Computed minimum optical phonon frequency and Young's modulus for crystals that contain phosphorus

The table collects the calculated minimum optical phonon frequency and Young's modulus of 9 crystals that contain phosphorus, obtained with GFN1-xTB as implemented in tblite 0.8.0.

| crystal | structure | min. optical phonon at Γ (cm⁻¹) | Young's modulus (GPa) |
|---|---|---|---|
| Al7As6P | R3 | 76.50 | 76.81 |
| Al3AsP2 | P-3m1 | 107.79 | 103.36 |
| GaIn4As2P3 | R3m | 23.55 | 57.64 |
| Al5GaAs3P3 | P3m1 | 38.87 | 85.05 |
| Al6AsP5 | P3m1 | 46.96 | 90.91 |
| Al2Ga3As4P | R3m | 38.04 | 79.28 |
| Al4As3P | Pc | 49.03 | 79.96 |
| Al3In2P5 | R3m | 35.95 | 79.38 |
| B3P2N | P3m1 | 124.70 | 348.45 |

Values of the minimum optical phonon frequency range from 23.55 cm⁻¹ for GaIn4As2P3 to 124.70 cm⁻¹ for B3P2N. In most cases, the minimum optical phonon frequency is higher where the Young's modulus is higher.

Counter to the trend, Al5GaAs3P3 shows a minimum optical phonon frequency of 38.87 cm⁻¹, which is lower than the 76.50 cm⁻¹ found for Al7As6P, even though Al5GaAs3P3 has the higher Young's modulus (85.05 GPa against 76.81 GPa). When the table is divided into the 3 crystals that contain gallium and the others, mean minimum optical phonon frequencies of 33.49 cm⁻¹ and 73.49 cm⁻¹ are found, respectively.